This table holds calculated density of states near the Fermi level, band gap and volume per atom for 13 crystals of space group R-3c that contain oxygen. The method was r2SCAN, run in VASP. Unlike the other values, the mean atomic mass is simply worked out from the formula.

```json
[
  {"crystal": "FeCO3", "DOS within 0.2 eV of the Fermi level (states/eV per atom)": 0.8, "band gap (eV)": 0.0, "volume per atom (Å³)": 9.588, "mean atomic mass (u)": 23.17},
  {"crystal": "Ti2O3", "DOS within 0.2 eV of the Fermi level (states/eV per atom)": 0.5, "band gap (eV)": 0.0, "volume per atom (Å³)": 10.364, "mean atomic mass (u)": 28.75},
  {"crystal": "V2O3", "DOS within 0.2 eV of the Fermi level (states/eV per atom)": 0.5, "band gap (eV)": 0.0, "volume per atom (Å³)": 10.057, "mean atomic mass (u)": 29.98},
  {"crystal": "ScNiO3", "DOS within 0.2 eV of the Fermi level (states/eV per atom)": 0.1, "band gap (eV)": 0.0, "volume per atom (Å³)": 9.672, "mean atomic mass (u)": 30.33},
  {"crystal": "LaVO3", "DOS within 0.2 eV of the Fermi level (states/eV per atom)": 0.5, "band gap (eV)": 0.0, "volume per atom (Å³)": 12.002, "mean atomic mass (u)": 47.57},
  {"crystal": "CdSeO3", "DOS within 0.2 eV of the Fermi level (states/eV per atom)": 0.7, "band gap (eV)": 0.0, "volume per atom (Å³)": 14.505, "mean atomic mass (u)": 47.88},
  {"crystal": "LiOsO3", "DOS within 0.2 eV of the Fermi level (states/eV per atom)": 0.5, "band gap (eV)": 0.0, "volume per atom (Å³)": 9.863, "mean atomic mass (u)": 49.03},
  {"crystal": "LaNiO3", "DOS within 0.2 eV of the Fermi level (states/eV per atom)": 0.3, "band gap (eV)": 0.0, "volume per atom (Å³)": 11.125, "mean atomic mass (u)": 49.12},
  {"crystal": "LaCuO3", "DOS within 0.2 eV of the Fermi level (states/eV per atom)": 0.3, "band gap (eV)": 0.0, "volume per atom (Å³)": 11.478, "mean atomic mass (u)": 50.09},
  {"crystal": "LuPO3", "DOS within 0.2 eV of the Fermi level (states/eV per atom)": 0.6, "band gap (eV)": 0.0, "volume per atom (Å³)": 12.905, "mean atomic mass (u)": 50.79},
  {"crystal": "TiBiO3", "DOS within 0.2 eV of the Fermi level (states/eV per atom)": 0.4, "band gap (eV)": 0.0, "volume per atom (Å³)": 12.098, "mean atomic mass (u)": 60.97},
  {"crystal": "NiBiO3", "DOS within 0.2 eV of the Fermi level (states/eV per atom)": 0.4, "band gap (eV)": 0.0, "volume per atom (Å³)": 10.979, "mean atomic mass (u)": 63.13},
  {"crystal": "Zr3O", "DOS within 0.2 eV of the Fermi level (states/eV per atom)": 0.4, "band gap (eV)": 0.0, "volume per atom (Å³)": 18.000, "mean atomic mass (u)": 72.42}
]
```

On the whole, a crystal with a larger volume per atom also has a higher mean atomic mass. This is a tendency, not a law. Compare CdSeO3 and NiBiO3. CdSeO3 has the larger volume per atom, 14.505 Å³ against 10.979 Å³. But its mean atomic mass, 47.88 u, is lower than the 63.13 u of NiBiO3.